### The band gap, electron affinity and ionisation energy of films that contain magnesium

Here we have 10 films that contain magnesium. For each one the table gives the band gap, electron affinity and ionisation energy. These are calculated values, from HSE06@PBE runs in GPAW. All structures had already been relaxed with r2SCAN. The calculations here used those structures.

| crystal | crystal structure | film | band gap (eV) | electron affinity (eV) | ionisation energy (eV) |
|---|---|---|---|---|---|
| MgPbSe2(11-20) | R-3m | 6.1 Å | 0.8 | 3.95 | 4.76 |
| MgS(10-10) | P6_3mc | 10.4 Å | 1.5 | 3.54 | 5.02 |
| MgTe2(110) | Pa-3 | 9.9 Å | 1.8 | 3.60 | 5.39 |
| Mg2PCl(11-20) | P-6m2 | 11.2 Å | 2.4 | 3.07 | 5.43 |
| MgSnAs2(110) | I-42d | 8.6 Å | 1.5 | 4.05 | 5.54 |
| MgCdTe2(11-20) | R3m | 9.2 Å | 2.6 | 3.41 | 6.01 |
| MgZn2Se3(010) | Imm2 | 12.2 Å | 2.9 | 3.75 | 6.70 |
| MgHfIn2O6(11-20) | P-3m1 | 5.2 Å | 3.3 | 3.47 | 6.78 |
| MgCdS2(11-20) | P3m1 | 12.2 Å | 3.2 | 3.65 | 6.90 |
| MgZnSeS(11-20) | R3m | 4.0 Å | 4.0 | 3.00 | 7.04 |

For MgZnSeS(11-20) the band gap is 4.0 eV. No crystal in the table goes above that. For MgPbSe2(11-20) it is 0.8 eV, and none goes below. There is a trend here. As the band gap goes up, the ionisation energy tends to go up too. Expect some exceptions. Here is a case that breaks the rule. MgTe2(110) has a band gap of 1.8 eV, MgSnAs2(110) one of 1.5 eV. So the band gap is larger for MgTe2(110). Its ionisation energy is 5.39 eV, though, and that is lower than 5.54 eV for MgSnAs2(110).